**Films that contain hydrogen: work function and density of states near the Fermi level from calculation**

The table below lists the work function and density of states near the Fermi level of 7 films that contain hydrogen, all calculated with PBEsol in GPAW 26.7.0. Before these calculations, the crystal structures were relaxed with PBE.

| crystal | crystal structure | film | work function (eV) | DOS within 0.2 eV of the Fermi level (states/eV per atom) |
|---|---|---|---|---|
| NiHI(11-20) | P6_3/mmc | 11.1 Å | 5.230 | 0.647 |
| Sn3H(111) | – | 12 Å, H-capped, H at the surface | 4.487 | 0.028 |
| TiH2(111) | fluorite | 7.7 Å | 4.255 | 0.766 |
| VMoH(010) | Cm | 4.7 Å | 4.011 | 0.894 |
| ZrH(101) | P4_2/mmc | 8.2 Å | 3.965 | 0.870 |
| Lu5H8I2(111) | – | 14 Å, I at the surface | 3.537 | 0.151 |
| LuH2(111) | – | 14 Å, H at the surface | 3.130 | 0.163 |

No other crystal in the table reaches the work function of NiHI(11-20), 5.230 eV, and none falls below that of LuH2(111), 3.130 eV. There is no obvious trend linking work function to density of states near the Fermi level among these crystals.